Formation energy, density and volume per atom calculated for crystals that contain niobium

This table reports the formation energy, density and volume per atom of 16 crystals that contain niobium, calculated with PBEsol using VASP. As for the mean atomic mass, it is fixed by the formula and does not depend on the calculations.

\begin{tabular}{lrrrr}
\hline
crystal & formation energy (eV/atom) & density (g/cm³) & mean atomic mass (u) & volume per atom (Å³) \\
\hline
Nb3Pd4WSi4 (Pm) & -0.6465 & 9.45 & 83.38 & 14.657 \\
NbRuSi2 (I-4m2) & -0.3507 & 7.40 & 62.54 & 14.027 \\
Zr3NbN4 (Cmmm) & -1.7823 & 7.66 & 52.83 & 11.452 \\
Ta3Nb2Si2C3 (Imm2) & -0.1615 & 10.31 & 82.09 & 13.215 \\
ZrTa8Nb (P-1) & 0.0511 & 15.03 & 163.17 & 18.032 \\
KNaTaNbO6 (F-43m) & -2.6727 & 5.74 & 43.19 & 12.491 \\
TaNb2VO10 (P-4) & -2.6561 & 5.03 & 41.26 & 13.609 \\
YNb (R-3m) & 0.4895 & 6.76 & 90.91 & 22.320 \\
Ta3Nb3C2N4 (P-3m1) & -0.9606 & 11.67 & 75.13 & 10.688 \\
NbV4Mo (F-43m) & -0.0425 & 7.60 & 65.44 & 14.305 \\
Ti3NbC4 (Pm-3m) & -0.8792 & 5.79 & 35.57 & 10.210 \\
Hf3Nb3C2N4 (C2/m) & -1.3885 & 11.12 & 74.52 & 11.127 \\
ZrNbSn2O6 (P4/mmm) & -2.2027 & 6.33 & 51.75 & 13.568 \\
Nb3Si (Pm-3n) & -0.4235 & 7.87 & 76.70 & 16.186 \\
CaNb2PbO6 (Amm2) & -2.4996 & 6.92 & 52.91 & 12.701 \\
Li16Nb2P8O (R-3) & -0.8161 & 2.20 & 20.76 & 15.685 \\
\hline
\end{tabular}

- With 15.03 g/cm³, ZrTa8Nb shows the highest density in the table, while the lowest density, 2.20 g/cm³, belongs to Li16Nb2P8O.
- Crystals with a higher mean atomic mass tend to have a higher density as well.
- This does not hold for YNb compared with Hf3Nb3C2N4. With a higher mean atomic mass, 90.91 u versus 74.52 u, YNb nonetheless has a lower density, 6.76 g/cm³ versus 11.12 g/cm³.
- For YNb the mean atomic mass is higher than for Hf3Nb3C2N4, yet the density is lower. This follows from the volumes per atom, 22.320 Å³ for YNb and 11.127 Å³ for Hf3Nb3C2N4: the extra room taken up by each atom of YNb outweighs its greater mass.
- On average, crystals that contain oxygen (5 of them) show a density of 5.24 g/cm³, and the others one of 9.15 g/cm³.